### Calculated band gap, effective hole mass and effective electron mass of crystals of space group C2/m

Listed below are the band gap, effective hole mass and effective electron mass of 6 crystals of space group C2/m, as calculated with HSE06 in the unnamed plane-wave code. The mean atomic mass is not a result of the calculations. It follows directly from the chemical formula.

```
crystal        band gap (eV)  hole mass (mₑ)  mean atomic mass (u)  electron mass (mₑ)
MgSb2O6                3.280           3.976                 40.42                0.33
MgAs2O6                4.619           2.591                 30.02                0.44
GdGa3O6                4.390           0.920                 46.24                0.33
Sc2Al2InN5             3.018           0.582                 32.87                0.53
Y2Sc2InN5              1.753           0.574                 45.26                0.36
Ba2Na4SrCaBi4          0.508           0.105                110.85                0.06
```

The largest effective hole mass in the table belongs to MgSb2O6, at 3.976 mₑ, and the smallest to Ba2Na4SrCaBi4, at 0.105 mₑ. A larger band gap usually goes with a larger effective hole mass in this table, with some exceptions. Not every pair follows this. MgAs2O6 has a larger band gap than MgSb2O6, 4.619 eV against 3.280 eV, yet its effective hole mass is smaller: 2.591 mₑ against 3.976 mₑ. For the crystals that contain oxygen, 3 in number, the mean effective hole mass is 2.496 mₑ. The rest come to 0.420 mₑ.